All values in this table were calculated with PET-MAD-S 1.6+D3(BJ), using UPET 0.3.1. It covers the elastic constant C33 and volume per atom of 6 crystals that contain mercury.

<table>
<tr><th>crystal</th><th>structure</th><th>C33 (GPa)</th><th>volume per atom (Å³)</th></tr>
<tr><td>Hg7Se3S4</td><td>R3m</td><td>81</td><td>27.212</td></tr>
<tr><td>Cu2HgSiS4</td><td>I-42m</td><td>94</td><td>18.853</td></tr>
<tr><td>Cd4HgTe3Se2</td><td>R3m</td><td>69</td><td>32.143</td></tr>
<tr><td>Hg5Se2S3</td><td>R3m</td><td>83</td><td>27.084</td></tr>
<tr><td>Zn2CdHgSe4</td><td>R3m</td><td>104</td><td>25.451</td></tr>
<tr><td>HgTe</td><td>P3_221</td><td>45</td><td>31.633</td></tr>
</table>

Of all entries, Zn2CdHgSe4 had the highest elastic constant C33 (104 GPa) and HgTe the lowest (45 GPa). A higher elastic constant C33 mostly went together with a smaller volume per atom. Cd4HgTe3Se2 and HgTe went against this trend. Cd4HgTe3Se2 had the higher elastic constant C33 of the two (69 GPa against 45 GPa), yet its volume per atom was larger: 32.143 Å³ against 31.633 Å³.

The results said nothing about whether all of these crystals could be made. Several were purely hypothetical.